### Computed shear modulus, mean nearest-neighbour distance and elastic constant C33 of crystals that contain titanium

This table holds the shear modulus, mean nearest-neighbour distance and elastic constant C33 that I calculated for 9 crystals that contain titanium. The calculations were done with PET-OMAD-S in UPET.

| crystal | structure | shear modulus (GPa) | mean nearest-neighbour distance (Å) | C33 (GPa) |
|---|---|---|---|---|
| TiTaC2 | P4/mmm | 171.1 | 2.1798 | 623.7 |
| TiMoCN | P3m1 | 155.6 | 2.1421 | 639.9 |
| HfTi3Ge2 | I4mm | 56.7 | 2.6638 | 258.9 |
| TiTaCN | P3m1 | 154.9 | 2.1873 | 583.0 |
| Mg2ZrTiS6 | R3 | 30.6 | 2.4507 | 113.4 |
| Ti3SiC2 | P6_3/mmc | 132.0 | 2.1900 | 340.0 |
| TiZnCu2S4 | I-42m | 17.3 | 2.2737 | 101.7 |
| TiAu | P4/nmm | 68.9 | 2.7019 | 219.9 |
| ZrTiO4 | I4_1/amd | 55.0 | 1.8473 | 356.4 |

- On the whole, a larger mean nearest-neighbour distance goes with a lower elastic constant C33 in this table.
- This does not hold for TiTaC2 and ZrTiO4. Although TiTaC2 has the larger mean nearest-neighbour distance (2.1798 Å against 1.8473 Å), its elastic constant C33 of 623.7 GPa is higher than that of ZrTiO4, 356.4 GPa.
- I record a further deviation for HfTi3Ge2 relative to TiZnCu2S4: the mean nearest-neighbour distance of HfTi3Ge2 (2.6638 Å) is larger than that of TiZnCu2S4 (2.2737 Å), whereas the elastic constant C33 of HfTi3Ge2 (258.9 GPa) is higher than that of TiZnCu2S4 (101.7 GPa).
- The largest value of mean nearest-neighbour distance in this set, 2.7019 Å, is that of TiAu. The smallest, 1.8473 Å, is that of ZrTiO4.
- A pair with similar mean nearest-neighbour distance but distinct elastic constant C33 is TiTaC2 (2.1798 Å, 623.7 GPa) and Ti3SiC2 (2.1900 Å, 340.0 GPa).